Results for crystals of space group I-4m2: band gaps

Using GPAW with PBE, we computed band gaps for 8 crystals of space group I-4m2. The values follow. Prior to these runs, each structure was relaxed with PBEsol. Mean atomic masses come directly from the formulas, not from the calculations.

| crystal | band gap (eV) | mean atomic mass (u) |
|---|---|---|
| TiSiO4 | 2.2 | 23 |
| KLiMnS2 | 0.3 | 33 |
| YNbO4 | 1.9 | 41 |
| CaCoNiAs2 | 0.0 | 62 |
| Si2Ge3Sn | 0.2 | 65 |
| InSi | 0.0 | 71 |
| InGeSbSe4 | 0.0 | 89 |
| GeSb2Se4 | 0.0 | 90 |

Broadly, a crystal with a larger band gap has a lower mean atomic mass. Compared with KLiMnS2, YNbO4 has a larger band gap (1.9 eV, 0.3 eV) and still a higher mean atomic mass (41 u, 33 u). Mean band gap: 0.1 eV for the 3 crystals that contain germanium, 0.9 eV for the others.